### Calculated volume per atom, maximum zone-centre phonon frequency without LO shift, minimum direct gap and minimum optical phonon frequency of crystals of space group P2_1/c

Here I collect 10 crystals of space group P2_1/c together with their volume per atom, maximum zone-centre phonon frequency without LO shift, minimum direct gap and minimum optical phonon frequency. All values come from my own rVV10 calculations in the unnamed code.

| crystal | volume per atom (Å³) | max. phonon at Γ, no LO shift (cm⁻¹) | minimum direct gap (eV) | min. optical phonon at Γ (cm⁻¹) |
|---|---|---|---|---|
| ZnPb2H6 | 15.187 | 1704.75 | 1.674 | -75.13 |
| C5Br4 | 20.954 | 1483.56 | 1.731 | 20.66 |
| PbHCl2 | 26.189 | 2151.30 | 1.223 | 26.04 |
| CdH6C2 | 10.312 | 3054.72 | 3.608 | 26.05 |
| H2SeC4N | 12.266 | 3125.83 | 2.611 | 33.78 |
| H3C4S | 11.419 | 3164.04 | 2.515 | 35.40 |
| SiHCl2 | 22.301 | 2211.88 | 4.405 | 35.99 |
| HC2 | 9.464 | 3117.53 | 2.427 | 38.81 |
| H3C4O | 9.878 | 3202.09 | 2.676 | 41.46 |
| H3C8NOF2 | 10.085 | 3327.35 | 0.927 | 42.98 |

Of the crystals in the table, H3C8NOF2 has the highest maximum zone-centre phonon frequency without LO shift (3327.35 cm⁻¹) and C5Br4 the lowest (1483.56 cm⁻¹). On the whole, crystals with a higher minimum optical phonon frequency also have a higher maximum zone-centre phonon frequency without LO shift, though the rule is not strict. Compare SiHCl2 and H2SeC4N. The minimum optical phonon frequency is 35.99 cm⁻¹ for SiHCl2 and 33.78 cm⁻¹ for H2SeC4N, the maximum zone-centre phonon frequency without LO shift 2211.88 cm⁻¹ and 3125.83 cm⁻¹. Here the crystal with the higher minimum optical phonon frequency has the lower maximum zone-centre phonon frequency without LO shift, contrary to the trend. Another exception I want to point out is HC2 against H3C4S: HC2 has the higher minimum optical phonon frequency (38.81 cm⁻¹ versus 35.40 cm⁻¹), but its maximum zone-centre phonon frequency without LO shift of 3117.53 cm⁻¹ is lower than the 3164.04 cm⁻¹ of H3C4S. If I average the maximum zone-centre phonon frequency without LO shift over the 7 crystals that contain carbon, I get 2925.02 cm⁻¹. For the rest the mean is 2022.64 cm⁻¹. In this table I list imaginary phonon frequencies as negative numbers. A negative entry therefore tells us that the structure is not stable in this form.